The formation energy and volume per atom of crystals of space group P2/m

Using PBE in CP2K, the formation energy and volume per atom were calculated for 18 crystals of space group P2/m, and these values make up the table below. The mean atomic mass in the table is not a result of the calculations, since it follows directly from the chemical formula.

```
crystal,formation energy (eV/atom),volume per atom (Å³),mean atomic mass (u)
MgCuF3,-2.3583,13.7,29
Ti3VAl6Ni2,-0.4285,14.6,39
ScInCu2O4,-1.7058,13.8,44
CoNiMo2Si8,-0.1525,14.4,45
CoNiRu2Si8,-0.3079,14.1,45
Ti3TaAl6Ni2,-0.4268,15.0,50
HfNi2MoSi8,-0.2162,15.1,51
InCu7O4,-0.3929,14.9,52
ZrHfNb2S8,-0.9324,19.1,59
CaMgZn4As4,-0.4667,20.8,63
Ge6Se5S,-0.2367,22.5,72
Sn6Se5S,-0.4236,27.8,95
SnPbP2,0.0364,28.5,97
WMo7,0.0001,15.9,107
Cu2AuPdSn4,-0.1292,21.3,113
LuScBiP,-1.1050,24.1,115
Pb6Se5S,-0.5899,29.9,139
W3Mo,0.0025,16.0,162
```

The mean atomic mass and the volume per atom appear to be linked, since a higher mean atomic mass generally comes with a larger volume per atom in this set. When W3Mo and Sn6Se5S are compared, the tendency is reversed: W3Mo has the higher mean atomic mass, 162 u against 95 u, yet its volume per atom is smaller, 16.0 Å³ against 27.8 Å³. Moving down the group in Ge6Se5S 22.5 Å³, Sn6Se5S 27.8 Å³, Pb6Se5S 29.9 Å³, where only one element is varied, the volume per atom becomes larger with each step. With PBE, the volumes generally come out slightly larger than measured, and the densities correspondingly slightly lower.